For 15 crystals of space group Pm we compute the formation energy, shear modulus, bulk modulus and maximum zone-centre phonon frequency without LO shift with MACE-MPA-0, using MACE, and collect the results in the table below.

```
crystal        formation energy (eV/atom)  shear modulus (GPa)  bulk modulus (GPa)  max. phonon at Γ, no LO shift (cm⁻¹)
IrRu3Si4                           -0.642                  119               214.1                                   402
ZrTi3Si4                           -0.789                   87               143.9                                   390
NaLiHf4Bi2O12                      -2.847                   76               137.7                                   752
Mg2Al2GaInO8                       -2.578                   68               162.9                                   661
Fe2PtRhB4                          -0.184                   65               226.8                                   612
NiPt3Si2Ge2                        -0.534                   57               158.6                                   391
CdSnH2O4                           -1.445                   51                96.1                                  2466
AlGa7Sb2As6                        -0.292                   29                56.6                                   331
NiCu3Ag2Sn2                         0.036                   24                93.4                                   176
Ge6SnPb                             0.109                   23                53.0                                   238
Ga3In3Sb2As4                       -0.202                   22                47.8                                   232
Zn2BeHgTe4                         -0.347                   20                47.0                                   423
Cd2Sn2SeS3                         -0.451                   19                59.5                                   217
Mn2ZnCdTe4                         -0.313                   13                38.3                                   179
InCu3Ag2Sn2                         0.073                   11                60.1                                   174
```

The formation energy and the maximum zone-centre phonon frequency without LO shift largely run against each other: where the formation energy is higher, the maximum zone-centre phonon frequency without LO shift is usually lower. Fe2PtRhB4 and Cd2Sn2SeS3 depart from the trend. With a formation energy of -0.184 eV/atom, Fe2PtRhB4 exceeds Cd2Sn2SeS3 (-0.451 eV/atom), yet the maximum zone-centre phonon frequency without LO shift of Fe2PtRhB4, 612 cm⁻¹, is higher than that of Cd2Sn2SeS3, 217 cm⁻¹.

Ge6SnPb and Mn2ZnCdTe4 form a further exception. Ge6SnPb has the higher formation energy (0.109 eV/atom against -0.313 eV/atom), but its maximum zone-centre phonon frequency without LO shift of 238 cm⁻¹ is higher than the 179 cm⁻¹ of Mn2ZnCdTe4. The maximum zone-centre phonon frequency without LO shift spans a range from 174 cm⁻¹ for InCu3Ag2Sn2 to 2466 cm⁻¹ for CdSnH2O4.